Results for the transverse speed of sound, Young's modulus and volume per atom of crystals that contain gallium

Calculations with MACE-MPA-0+D3(BJ) in MACE gave the transverse speed of sound, Young's modulus and volume per atom for 8 crystals that contain gallium, which are tabulated below.

| crystal | transverse speed of sound (km/s) | Young's modulus (GPa) | volume per atom (Å³) |
|---|---|---|---|
| GaSb (zinc blende) | 2.1 | 66.2 | 28.72 |
| Sc3GaN4 (Cmmm) | 5.2 | 340.5 | 10.78 |
| Al3Ga2InAs2P4 (P1) | 3.2 | 104.2 | 21.87 |
| GaIn4Sb3As2 (Cm) | 1.8 | 50.4 | 30.97 |
| LaGaO3 (cubic perovskite) | 3.7 | 259.3 | 11.75 |
| LiGa2AgSe4 (I-4) | 1.8 | 41.2 | 23.74 |
| GaBi3O6 (R3) | 1.4 | 49.0 | 14.71 |
| Sc2GaInO6 (R-3) | 3.6 | 172.5 | 12.22 |

The calculations placed Sc3GaN4 at the top of the range in Young's modulus, with 340.5 GPa, and LiGa2AgSe4 at the bottom, with 41.2 GPa. In general, a higher transverse speed of sound went together with a higher Young's modulus, although not in every case. Against this tendency, the transverse speed of sound of LiGa2AgSe4 (1.8 km/s) exceeded that of GaBi3O6 (1.4 km/s), while the Young's modulus of LiGa2AgSe4, at 41.2 GPa, was lower than that of GaBi3O6, at 49.0 GPa. The calculations did not show that all of the crystals can be prepared. Some of them exist only on paper.